For this exercise we take 12 crystals that contain fluorine and tabulate their volume per atom and density, values that were calculated with PET-OMAD-S using UPET. The mean atomic mass is fixed by the formula, so it is not among the calculated results.

| crystal | structure | mean atomic mass (u) | volume per atom (Å³) | density (g/cm³) |
|---|---|---|---|---|
| AuF | rock salt | 108 | 15.1 | 11.914 |
| BaAuSF | P4/nmm | 96 | 20.1 | 7.978 |
| CsPbF3 | cubic perovskite | 79 | 22.3 | 5.907 |
| AgF | rock salt | 63 | 14.5 | 7.242 |
| BaCuSF | P4/nmm | 63 | 18.4 | 5.699 |
| TlPF6 | R-3m | 44 | 15.3 | 4.734 |
| CsLiZnF4 | P4/mmm | 40 | 16.2 | 4.120 |
| Li2PtF6 | P4_2/mnm | 36 | 11.0 | 5.429 |
| CaF2 | Pnma | 26 | 12.2 | 3.545 |
| KNa3F4 | Pm-3m | 23 | 14.5 | 2.629 |
| CaLiAlF6 | P-31c | 21 | 11.6 | 2.985 |
| H4NF | P6_3mc | 6 | 10.0 | 1.029 |

The volume per atom ranges from 10.0 Å³ for H4NF up to 22.3 Å³ for CsPbF3. Broadly speaking, the crystals with a higher mean atomic mass are also those with a larger volume per atom, though the link is a tendency rather than a rule. A case that runs against it is AuF, whose mean atomic mass of 108 u exceeds the 63 u of BaCuSF, while its volume per atom of 15.1 Å³ is smaller than the value for BaCuSF, 18.4 Å³.